Calculated values for crystals of space group P3m1, elastic constant C13, minimum optical phonon frequency and mean nearest-neighbour distance

This memo covers 11 crystals of space group P3m1. Their elastic constant C13, minimum optical phonon frequency and mean nearest-neighbour distance come from PET-OMat-S calculations run in UPET and are given in the table that follows. The mean atomic mass is listed for reference only. It is taken from the formula and was not calculated.

```
crystal      C13 (GPa)  mean atomic mass (u)  min. optical phonon at Γ (cm⁻¹)  mean nearest-neighbour distance (Å)
InTlSbN           21.2                   114                               24                               2.4298
TaNbCrN3         218.3                    61                               86                               2.1296
GaB2SbN2          90.1                    40                              101                               1.8273
Si2SnPbC2          6.3                    68                               24                               2.1364
CuAg              76.2                    86                               51                               2.6260
Si3GeSn2          46.5                    66                               40                               2.4993
Al6Sb3As2P        30.5                    59                               36                               2.5333
In5Ni2Ag2Bi       44.7                   112                               35                               2.7958
Al4SbAs3          30.7                    57                               46                               2.5098
ScGaInN3          85.1                    45                               98                               2.2303
NiCuRu           112.8                    74                              108                               2.5330
```

Of the crystals listed, TaNbCrN3 has the highest elastic constant C13 (218.3 GPa) and Si2SnPbC2 has the lowest elastic constant C13 (6.3 GPa). In most rows, a higher minimum optical phonon frequency is paired with a higher elastic constant C13. Treat this as a tendency, not a rule. A counterexample: GaB2SbN2 (minimum optical phonon frequency 101 cm⁻¹, elastic constant C13 90.1 GPa) and TaNbCrN3 (minimum optical phonon frequency 86 cm⁻¹, elastic constant C13 218.3 GPa). The minimum optical phonon frequency of GaB2SbN2 is higher, yet its elastic constant C13 is lower. Group the rows into the 4 crystals that contain nitrogen and the rest. The first group has a mean elastic constant C13 of 103.7 GPa, the second a mean of 49.7 GPa.